Table of gap between filled and empty levels and defect formation energy for point defects in crystals that contain bismuth

The 9 point defects in crystals that contain bismuth below are listed with their gap between filled and empty levels and defect formation energy, computed by PBE+D3(BJ) in VASP 6.6.1.

```
crystal,crystal structure,defect,gap between filled and empty levels (eV),defect formation energy (eV)
Bi2Te2Se,R-3m,"Bi vacancy, cell of 34 atoms",0.000,2.70
BiSbTeSe2,R3m,"Te vacancy, cell of 34 atoms",0.412,1.82
Bi2Sb2Te3S3,R3m,"Sb vacancy (site 2 of 2), cell of 29 atoms",0.000,2.30
BiSbTe3,Cm,"Bi-on-Te antisite (site 2 of 9), cell of 40 atoms",0.000,1.00
Bi3Sb3Te8Se,Cm,"Se-on-Te antisite (site 1 of 8), cell of 30 atoms",0.075,-0.17
Bi3SbTe4Se2,R3m,"Se vacancy (site 2 of 2), cell of 29 atoms",0.267,1.75
BiSb3Te3Se3,R3m,"Bi-on-Se antisite (next to 3 Bi and 3 Sb), cell of 30 atoms",0.000,1.70
Bi3SbTe5Se,Cm,"Se-on-Te antisite (site 2 of 5), cell of 30 atoms",0.026,-0.24
BiSb3Te6,R3m,"Te vacancy (site 4 of 6), cell of 29 atoms",0.143,1.59
```

No clear relation between defect formation energy and gap between filled and empty levels appears in this table.